**Films with (11-20) faces and their calculated band gap and surface energy**

The following table reports the band gap and surface energy of 11 films with (11-20) faces. All values were computed at the PBE level with GPAW.

```
crystal	crystal structure	film	band gap (eV)	surface energy (J/m²)
ScAgS2(11-20)	R3m	3.8 Å	2.0	0.3
NaYF4(11-20)	R-3m	5.9 Å	6.0	0.4
AlGa2As3(11-20)	P3m1	4.1 Å	1.7	0.5
Ge2SnPb(11-20)	R3m	8.9 Å	0.0	0.6
Li3GaIn(11-20)	R3m	11.5 Å	0.0	0.7
GaAlP2(11-20)	P3m1	7.7 Å	1.8	0.7
SrAl2Si2(11-20)	P-3m1	4.2 Å	0.7	0.8
Al2CS(11-20)	R3m	6.9 Å	1.1	1.2
AlWCN(11-20)	P3m1	6.2 Å	0.0	1.6
TaNbC2(11-20)	P-6m2	9.3 Å	0.0	2.2
Ti2CN(11-20)	R-3m	9.1 Å	0.0	3.2
```

Among the crystals considered, Ti2CN(11-20) has the highest surface energy (3.2 J/m²) and ScAgS2(11-20) the lowest (0.3 J/m²). The surface energy tends to be lower where the band gap is larger, although the trend is not strict. An exception is Al2CS(11-20): its band gap (1.1 eV) is larger than that of Ge2SnPb(11-20) (0.0 eV), yet its surface energy (1.2 J/m²) is higher than that of Ge2SnPb(11-20) (0.6 J/m²).